The maximum atomic spin moments in this table were calculated for 6 crystals of space group P4/mmm with LDA. The calculations were run in CP2K. The calculations start from structures that had been relaxed beforehand with PBEsol. The mean atomic mass follows from the formula, so it is not a calculated result.

```
crystal     max. spin moment of an atom (μB)  mean atomic mass (u)
MgFeO2                                 2.735                 28.04
Ca3MnO4                                4.767                 29.90
KFeF3                                  3.758                 30.39
MnAl                                   2.494                 40.96
La3Al2FeO9                             2.311                 44.70
Al2CoAg                                0.483                 55.19
```

Taken as a whole, the table shows a tendency for the maximum atomic spin moment to be smaller in crystals whose mean atomic mass is higher. Ca3MnO4 goes against this trend. Its mean atomic mass is higher than that of MgFeO2, 29.90 u against 28.04 u. Yet its maximum atomic spin moment is larger, 4.767 μB against 2.735 μB. The maximum atomic spin moment is largest for Ca3MnO4 and smallest for Al2CoAg, with values of 4.767 μB and 0.483 μB.